For 10 point defects in crystals that contain gallium, the defect formation energy, outward shift of the neighbours and maximum shift of a host atom given below were obtained from PBE calculations performed in CP2K 2026.2.

| crystal | crystal structure | defect | defect formation energy (eV) | mean outward shift of neighbours (Å) | max. shift of a host atom (Å) |
|---|---|---|---|---|---|
| AlGaNi2 | Heusler | Al-on-Ni antisite, cell of 32 atoms | 1.468 | 0.104 | 0.11 |
| AlGaInP3 | P3m1 | P-on-Ga antisite, cell of 24 atoms | 2.441 | −0.021 | 0.17 |
| Al2Ga3As3P2 | R3m | Ga-on-P antisite (next to 4 Al), cell of 30 atoms | 3.194 | 0.067 | 0.10 |
| GaRu3 | P6_3/mmc | Ga-on-Ru antisite, cell of 24 atoms | −0.381 | 0.007 | 0.10 |
| Ga3InAsP3 | P3m1 | P-on-As antisite, cell of 32 atoms | −0.155 | −0.062 | 0.10 |
| Al3GaSb2P2 | P-4m2 | P-on-Al antisite (next to 2 P and 2 Sb), cell of 32 atoms | 2.104 | 0.041 | 0.09 |
| GaP | R-3m | P-on-Ga antisite, +0.75% biaxial strain in the (0001) plane, cell of 28 atoms | 1.585 | 0.041 | 0.12 |
| Ga3Sb2As | Imm2 | As vacancy, cell of 29 atoms | 2.787 | −0.194 | 0.56 |
| ScAlGa2N4 | P-42m | Sc-on-Al antisite, cell of 32 atoms | −0.393 | 0.155 | 0.16 |
| Sc3Al4GaN8 | R-3m | N vacancy (next to 3 Al and 3 Sc), cell of 31 atoms | 4.068 | 0.051 | 0.07 |

The As vacancy in Ga3Sb2As has the largest maximum shift of a host atom in the table (0.56 Å), and the N vacancy in Sc3Al4GaN8 the smallest maximum shift of a host atom (0.07 Å). The table reveals no consistent connection between outward shift of the neighbours and maximum shift of a host atom. Separating the 3 crystals that contain arsenic from the others gives mean maximum shift of a host atom values of 0.25 Å and 0.12 Å, respectively. The defects are neutral, and their energies refer to atoms exchanged with the pure elements.